**The elastic constant C12 and volume per atom of crystals of space group P4mm**

For this comparison I took 9 crystals of space group P4mm and calculated their elastic constant C12 and volume per atom with MACE-MPA-0, using MACE.

```
crystal       C12 (GPa)  volume per atom (Å³)
Zr2Ti2SiGe        109.4                 18.10
ZrTi2Pb3O9         79.7                 14.74
TaAl3Ru2          153.9                 14.64
MnAl2Mo3          145.2                 14.59
Al2CoPt3          117.6                 14.04
MnCoNi3Pt3        169.4                 13.28
Ga2Fe3Co3Ir2      163.1                 12.71
Al2CoNi           158.5                 12.40
Zr2VMoN4          221.9                 11.23
```

The elastic constants C12 range from 79.7 GPa for ZrTi2Pb3O9 up to 221.9 GPa for Zr2VMoN4. The elastic constant C12 and the volume per atom largely move against each other: the higher the one, the smaller the other, as a rule. The tendency does not hold for TaAl3Ru2 compared with Al2CoPt3. Although the elastic constant C12 of TaAl3Ru2 is higher (153.9 GPa against 117.6 GPa), its volume per atom, 14.64 Å³, is larger than the 14.04 Å³ of Al2CoPt3.